Table of band gap and net spin moment per atom for crystals that contain lithium

Calculations with PBE+U in SIESTA gave the band gap and net spin moment per atom of the 12 crystals that contain lithium listed here. The geometries used here came from an earlier relaxation with PBE.

| crystal | structure | band gap (eV) | net moment per atom (μB) |
|---|---|---|---|
| LiMn2N2F2 | Cm | 0.68 | 1.00 |
| Li2V3MnO8 | R3m | 0.68 | 0.57 |
| LiFeAsO4 | Pnma | 1.20 | 0.57 |
| Li4MnFe3As4O16 | Pm | 1.20 | 0.61 |
| Li2MnFeAs2O8 | Pmc2_1 | 1.21 | 0.64 |
| Li2Mn3CdO8 | R-3m | 1.21 | 0.64 |
| Li4Mn3FeAs4O16 | Pm | 1.27 | 0.68 |
| LiFeC2O6 | R32 | 1.62 | 0.50 |
| LiVAsO5 | Pnma | 1.67 | 0.12 |
| LiMnAsO4 | Pnma | 1.74 | 0.71 |
| LiCoF4 | P2_1/c | 1.86 | 0.67 |
| LiVNiO4 | Cmcm | 2.86 | 0.29 |

No crystal in the table exceeded LiMn2N2F2 in net spin moment per atom, which came to 1.00 μB, and none fell below LiVAsO5, at 0.12 μB. Sorting the crystals by band gap left their values of net spin moment per atom without any clear pattern. Averaged over the 3 crystals that contain vanadium, the net spin moment per atom was 0.33 μB, and over the rest 0.67 μB.